# Crystals that contain aluminium: density of states near the Fermi level and Fermi velocity

Using revPBE in FLEUR MaX-R8.1, we obtained the density of states near the Fermi level and Fermi velocity of 9 crystals that contain aluminium. The table shows them. All geometries had been optimized with PBE before this work. The mean atomic mass is not a calculated result. It follows from the formula.

```
crystal   structure  mean atomic mass (u)  DOS within 0.2 eV of the Fermi level (states/eV per atom)  mean Fermi velocity (×10⁵ m/s)
AlCu         P4/mmm                 45.26                                                        0.3                           9.149
AlCu        WC type                 45.26                                                        0.2                           8.226
LaMgAlAu      F-43m                 96.79                                                        0.4                           6.694
AlMo           Cmmm                 61.47                                                        0.6                           6.154
ScAlAg2     Heusler                 71.92                                                        0.4                           5.991
NbAl           Cmmm                 59.94                                                        0.5                           5.161
AlMo3          Immm                 78.71                                                        0.8                           3.700
TiAl         P4/mmm                 37.42                                                        0.9                           3.667
AlMo2      fluorite                 72.96                                                        1.3                           3.285
```

Density of states near the Fermi level and Fermi velocity mostly run in opposite directions. A higher density of states near the Fermi level usually comes with a lower Fermi velocity. AlCu (P4/mmm) and AlCu (WC type) go against this trend. The density of states near the Fermi level of AlCu (P4/mmm) is higher (0.3 states/eV per atom against 0.2 states/eV per atom). Yet its Fermi velocity is higher: 9.149 ×10⁵ m/s against 8.226 ×10⁵ m/s. The highest density of states near the Fermi level in the table belongs to AlMo2 (1.3 states/eV per atom). The lowest density of states near the Fermi level belongs to AlCu (WC type) (0.2 states/eV per atom). The 3 crystals that contain molybdenum have a mean density of states near the Fermi level of 0.9 states/eV per atom. The others have a mean of 0.5 states/eV per atom.